### Calculated maximum atomic spin moment and maximum gap near the Fermi level for point defects in crystals that contain oxygen

The maximum atomic spin moment and maximum gap near the Fermi level of 8 point defects in crystals that contain oxygen, calculated at the LDA level with Quantum ESPRESSO 7.5, are listed in the table. Structural relaxation was performed separately, using r2SCAN, before the properties were computed.

\begin{tabular}{lrrrr}
\hline
crystal & crystal structure & defect & max. spin moment of an atom (μB) & max. gap near the Fermi level (eV) \\
\hline
Li2SiO3 & Cmc2\_1 & Li-on-Si antisite, cell of 36 atoms & 0.9 & 4.43 \\
Ba2SrWO6 & R-3 & W-on-Ba antisite, cell of 30 atoms & 0.8 & 1.34 \\
Zr3GeO8 & I-42m & Zr vacancy (4-fold site), cell of 23 atoms & 0.7 & 3.46 \\
ZrGeO4 & I4\_1/a & Ta-doped, cell of 24 atoms & 0.4 & 3.47 \\
SiO2 & P4\_12\_12 & Cd-doped, cell of 24 atoms & 0.4 & 4.43 \\
BeO & wurtzite & 6.25\% P & 0.2 & 4.27 \\
YAl3O6 & R3 & 8.33\% Ge & 0.2 & 2.95 \\
Ba2H3NO6 & P-62m & La-doped, cell of 24 atoms & 0.2 & 3.12 \\
\hline
\end{tabular}

The maximum gaps near the Fermi level are not ordered in any evident manner by the maximum atomic spin moments.